The table lists the transverse speed of sound and elastic constant C11 of 20 crystals that contain bismuth, calculated with MACE-MPA-0 in MACE 0.3.16. Values of the mean atomic mass were obtained from the formula, not from the calculations.

```
crystal	mean atomic mass (u)	transverse speed of sound (km/s)	C11 (GPa)
Li2VBiO6 (P4/m)	37.0	3.33	177.9
ScAl2BiO6 (P-3m1)	40.4	3.51	214.2
Na6BiAs (P4/mmm)	52.7	1.67	45.5
KNb2BiO6 (Fm-3m)	53.0	3.14	273.0
AlBiO3 (cubic perovskite)	56.8	3.47	298.1
KBiO3 (R-3)	59.2	1.95	95.3
AlFeBi2O6 (P4/mmm)	59.7	3.22	268.1
Ba2FeBiO6 (Fm-3m)	63.5	2.98	186.7
Mg3BiAs2P (P-6m2)	66.1	1.66	64.1
AlNi3Bi (P-6m2)	82.4	2.09	177.2
AgBiO2 (R-3m)	87.2	1.47	103.3
AlInBiAs (P3m1)	106.4	1.38	46.8
Ni4Bi3Sb (P-6m2)	122.9	2.08	144.7
NaNdBiI (P4/mmm)	125.8	1.65	60.5
Ba4NaBi3O (I4/mcm)	135.0	1.56	40.8
NaBi2 (cubic Laves)	147.0	1.00	36.2
LuNiBi (half-Heusler)	147.5	2.10	168.3
GaInBi2 (P3m1)	150.6	1.29	48.5
NiReBi (half-Heusler)	151.3	1.01	158.2
InAgBi2 (P-6m2)	160.2	1.00	48.8
```

AlBiO3 has the highest elastic constant C11 of all entries, 298.1 GPa, while NaBi2 has the lowest elastic constant C11, 36.2 GPa. In general, the transverse speed of sound is higher where the elastic constant C11 is higher.

One deviation concerns NiReBi and Na6BiAs: with 158.2 GPa against 45.5 GPa, NiReBi has the higher elastic constant C11, yet its transverse speed of sound, 1.01 km/s, is lower than the 1.67 km/s of Na6BiAs. For the 4 crystals that contain sodium, the mean elastic constant C11 is 45.8 GPa. For the remaining crystals it is 154.6 GPa. A similar elastic constant C11 does not imply a similar transverse speed of sound, as seen for Li2VBiO6 (177.9 GPa, 3.33 km/s) and AlNi3Bi (177.2 GPa, 2.09 km/s).